Fluorine vacancies in crystals that contain fluorine, with calculated maximum atomic spin moment and maximum gap near the Fermi level

The table below lists maximum atomic spin moment and maximum gap near the Fermi level for 9 fluorine vacancies in crystals that contain fluorine, calculated with PBE in VASP 6.6.1.

```
crystal    crystal structure                                               defect  max. spin moment of an atom (μB)  max. gap near the Fermi level (eV)
VF2                 P4_2/mnm                          F vacancy, cell of 23 atoms                              2.81                                0.29
MgMnF4                  Cmmm  F vacancy (next to 1 Mg and 2 Mn), cell of 23 atoms                              4.58                                0.65
MnZnF4                  Cmmm  F vacancy (next to 2 Mn and 1 Zn), cell of 23 atoms                              4.56                                0.85
AgHF2                   R-3m                          F vacancy, cell of 51 atoms                              0.13                                1.27
Y2P3H6F3                P321                          F vacancy, cell of 41 atoms                              0.18                                1.70
CaCuF4                I4/mcm                          F vacancy, cell of 23 atoms                              0.65                                2.33
Li2TiF6             P4_2/mnm            F vacancy (site 2 of 2), cell of 35 atoms                              0.41                                4.54
BaSrF4                Pmn2_1  F vacancy (next to 1 Ba and 2 Sr), cell of 23 atoms                              0.06                                4.87
Rb2CaMgF6              Fm-3m                          F vacancy, cell of 29 atoms                              0.06                                4.95
```

The largest maximum gap near the Fermi level in the table is that of the F vacancy in Rb2CaMgF6, at 4.95 eV, and the smallest is that of the F vacancy in VF2, at 0.29 eV. In general, the maximum atomic spin moment is smaller where the maximum gap near the Fermi level is larger. Against the tendency, the F vacancy in CaCuF4 shows a larger maximum gap near the Fermi level than the F vacancy in AgHF2 (2.33 eV against 1.27 eV) together with a larger maximum atomic spin moment (0.65 μB against 0.13 μB).